Computed volume per atom and phonon-limited electron mobility at 300 K for a set of crystals that contain aluminium

Table 1 gives calculated values of volume per atom and phonon-limited electron mobility at 300 K for 15 crystals that contain aluminium. The calculations used PBEsol and were run in Quantum ESPRESSO. The mobility also draws on other calculations: HSE06 bands from VASP, and GGA electron–phonon couplings from Quantum ESPRESSO.

| crystal | structure | volume per atom (Å³) | electron mobility at 300 K (cm²/(V s)) |
|---|---|---|---|
| ScAl2InN4 | R3m | 10.1 | 150 |
| YScAl2N4 | R3m | 10.5 | 311 |
| AlSb | zinc blende | 29.2 | 343 |
| ScAl2GaN4 | R-3m | 9.3 | 203 |
| AlInP2 | P-4m2 | 22.8 | 308 |
| AlInP2 | R3m | 22.8 | 302 |
| AlGa2BN4 | P-42m | 9.6 | 883 |
| AlB2PN2 | I-4m2 | 9.3 | 513 |
| AlIn2N3 | P3m1 | 13.7 | 1607 |
| Sc2AlN3 | P3m1 | 12.9 | 27 |
| AlIn2N3 | P-3m1 | 11.1 | 1318 |
| Al2GaN3 | Immm | 8.7 | 498 |
| Ga3AlN4 | P-43m | 11.2 | 1269 |
| Al2InN3 | I-4m2 | 12.0 | 714 |
| ScAlN2 | R-3m | 9.7 | 517 |

Knowing the phonon-limited electron mobility at 300 K of a crystal in this table says little about its volume per atom. A similar phonon-limited electron mobility at 300 K does not imply a similar volume per atom. YScAl2N4 and AlInP2 (P-4m2) have phonon-limited electron mobilities at 300 K of 311 cm²/(V s) and 308 cm²/(V s) but volumes per atom of 10.5 Å³ and 22.8 Å³. Across the table, the phonon-limited electron mobility at 300 K is highest for AlIn2N3 (P3m1) and lowest for Sc2AlN3. The two values are 1607 cm²/(V s) and 27 cm²/(V s). The mean phonon-limited electron mobility at 300 K is 242 cm²/(V s) over the 5 crystals that contain scandium. Over all other crystals it is 776 cm²/(V s).